Runs with PBEsol in Quantum ESPRESSO give the c-axis phonon-limited hole mobility at 300 K, density and lattice thermal conductivity at 300 K of 6 crystals of space group P-3m1 shown below. For the mobility, the bands were fitted to HSE06 in VASP, and the electron–phonon couplings come from a GGA in Quantum ESPRESSO.

```
crystal  c-axis phonon-limited hole mobility at 300 K (cm²/(V s))  density (g/cm³)  lattice thermal conductivity at 300 K (W/(m K))
AlIn2N3                                                       109             7.45                                                8
Al2InN3                                                        77             6.02                                               14
Zr2SN2                                                        233             5.65                                               15
Li2ZrN2                                                        26             4.44                                               13
Sc2AlN3                                                       651             4.31                                               23
MgAl2C2                                                       124             2.98                                               19
```

The c-axis phonon-limited hole mobility at 300 K ranges from 26 cm²/(V s) for Li2ZrN2 to 651 cm²/(V s) for Sc2AlN3. As a rule, where the c-axis phonon-limited hole mobility at 300 K is higher, the lattice thermal conductivity at 300 K is higher too. Not every pair follows the rule. The c-axis phonon-limited hole mobility at 300 K of AlIn2N3 is higher than that of Al2InN3, 109 cm²/(V s) against 77 cm²/(V s), yet its lattice thermal conductivity at 300 K, 8 W/(m K), is lower than that of Al2InN3, 14 W/(m K).